We report here the work function, surface energy and mean nearest-neighbour distance of 9 films with (11-20) faces, as calculated at the PBEsol level in GPAW 26.7.0.

\begin{tabular}{lrrrrr}
\hline
crystal & crystal structure & film & work function (eV) & surface energy (J/m²) & mean nearest-neighbour distance (Å) \\
\hline
GaInTe2(11-20) & R-3m & 6.4 Å & 4.4 & 0.4 & 2.81 \\
GeBiTe2(11-20) & R-3m & 6.2 Å & 4.5 & 0.5 & 2.96 \\
AgInTe2(11-20) & R-3m & 6.3 Å & 4.7 & 0.5 & 2.85 \\
Li2Si(11-20) & R-3m & 8.6 Å & 3.3 & 0.7 & 2.47 \\
CdAu(11-20) & WC type & 6.1 Å & 4.2 & 0.8 & 2.69 \\
YSi2(11-20) & P6/mmm & 6.1 Å & 4.1 & 0.8 & 2.57 \\
BaAlSi(11-20) & P-6m2 & 8.6 Å & 3.4 & 0.9 & 2.78 \\
MoP(11-20) & WC type & 6.4 Å & 4.6 & 2.6 & 2.39 \\
LuB2(11-20) & P6/mmm & 6.4 Å & 3.6 & 2.9 & 1.99 \\
\hline
\end{tabular}

A larger mean nearest-neighbour distance is, on the whole, accompanied by a lower surface energy. BaAlSi(11-20) and Li2Si(11-20) depart from this pattern: with 2.78 Å against 2.47 Å, BaAlSi(11-20) has the larger mean nearest-neighbour distance, yet its surface energy of 0.9 J/m² is higher than the 0.7 J/m² found for Li2Si(11-20).